For 8 crystals that contain selenium, the table gives the minimum optical phonon frequency, band gap and maximum zone-centre phonon frequency without LO shift as obtained from PBE+D3 calculations carried out with VASP.

| crystal | min. optical phonon at Γ (cm⁻¹) | band gap (eV) | max. phonon at Γ, no LO shift (cm⁻¹) |
|---|---|---|---|
| Cd2TeSe (P3m1) | 28.9 | 0.2 | 176.00 |
| Al2SeS (P-6m2) | 23.3 | 1.3 | 477.42 |
| LiSbSe2 (R-3m) | 48.0 | 0.6 | 246.94 |
| CdHgTeSe (Pmm2) | 15.9 | 0.0 | 172.73 |
| CdSe (wurtzite) | 27.4 | 0.6 | 185.59 |
| InSe (R3m) | 40.1 | 0.2 | 220.32 |
| ZnHgTeSe (Pmm2) | 19.5 | 0.0 | 184.45 |
| MgHgTeSe (Pmm2) | 22.9 | 0.5 | 280.84 |

As a rule, though not always, a crystal with a larger band gap also has a higher maximum zone-centre phonon frequency without LO shift. CdSe and MgHgTeSe show that the rule can fail. The band gap is larger for CdSe (0.6 eV) than for MgHgTeSe (0.5 eV), whereas the maximum zone-centre phonon frequency without LO shift is lower for CdSe (185.59 cm⁻¹) than for MgHgTeSe (280.84 cm⁻¹).